## Volume per atom and formation energy: results for crystals that contain germanium

Here are the calculated volume per atom and formation energy of 10 crystals that contain germanium. Method: PBEsol, run in GPAW.

| crystal | structure | volume per atom (Å³) | formation energy (eV/atom) |
|---|---|---|---|
| Re6GeSnC2 | P4/mmm | 13.593 | 0.4809 |
| Si3Ge3C2 | Cm | 15.672 | 0.3519 |
| Si5Ge3C2 | Imm2 | 16.024 | 0.2087 |
| SiGe | Iba2 | 19.394 | 0.1396 |
| GeSn3 | C2/c | 24.664 | 0.0493 |
| VAl2Ge | P4/mmm | 14.717 | -0.0345 |
| Ge2Sb2Te4Se | Cm | 28.894 | -0.0847 |
| PdRuGe | P4/nmm | 15.032 | -0.1217 |
| MnFe2CoGe2 | P3m1 | 11.400 | -0.1852 |
| CaNi2Ge2 | I4/mmm | 16.154 | -0.5835 |

- Re6GeSnC2 has the highest formation energy, at 0.4809 eV/atom. CaNi2Ge2 has the lowest formation energy, at -0.5835 eV/atom.
- We see no clear link between the volume per atom and the formation energy here.
- With 16.024 Å³ and 16.154 Å³, Si5Ge3C2 and CaNi2Ge2 are nearly equal in volume per atom. Their formation energy is not: 0.2087 eV/atom versus -0.5835 eV/atom.
- The 3 crystals that contain carbon have a mean formation energy of 0.3472 eV/atom. For the others, the mean is -0.1172 eV/atom.